### Computed values for indium vacancies: maximum atomic spin moment and defect formation energy

The table below lists the maximum atomic spin moment and defect formation energy of 9 indium vacancies, all calculated with PBEsol in the unnamed code.

| crystal | crystal structure | defect | max. spin moment of an atom (μB) | defect formation energy (eV) |
|---|---|---|---|---|
| ZnIn2Se4 | I-4 | In vacancy (site 2 of 2), −1% biaxial strain in the (001) plane, cell of 34 atoms | 0.120 | 3.3 |
| ZnIn2Te4 | I-4 | In vacancy (site 2 of 2), cell of 34 atoms | 0.185 | 2.3 |
| AlInCu2O4 | C2/m | In vacancy, −0.5% biaxial strain in the (001) plane, cell of 31 atoms | 0.236 | 4.4 |
| Ga2InP3 | I-4m2 | In vacancy, cell of 29 atoms | 0.090 | 3.6 |
| In2HgTe4 | I-4 | In vacancy (site 1 of 2), cell of 34 atoms | 0.111 | 2.5 |
| GaInS2 | – | In vacancy, sheet, cell of 35 atoms | 0.201 | 2.7 |
| GaIn3O6 | R3 | In vacancy (site 1 of 3), cell of 39 atoms | 0.363 | 8.7 |
| GaInO3 | Cm | In vacancy (4-fold site), cell of 29 atoms | 0.728 | 7.9 |
| AlGa3In4N8 | Cm | In vacancy (site 1 of 4), cell of 31 atoms | 0.505 | 6.4 |

The values of defect formation energy span the interval between the In vacancy in ZnIn2Te4, at 2.3 eV, and the In vacancy in GaIn3O6, at 8.7 eV. The defect formation energy and the maximum atomic spin moment tend to rise together: most crystals with a higher defect formation energy also have a larger maximum atomic spin moment. Not every pair follows this rule. With 3.6 eV against 2.3 eV, the In vacancy in Ga2InP3 has a higher defect formation energy than the In vacancy in ZnIn2Te4, but its maximum atomic spin moment is smaller: 0.090 μB compared with 0.185 μB. If the table is divided into the 3 crystals that contain oxygen and the others, the mean defect formation energy of the two groups is 7.0 eV and 3.5 eV respectively. The defects are neutral, and their energies refer to atoms exchanged with the pure elements.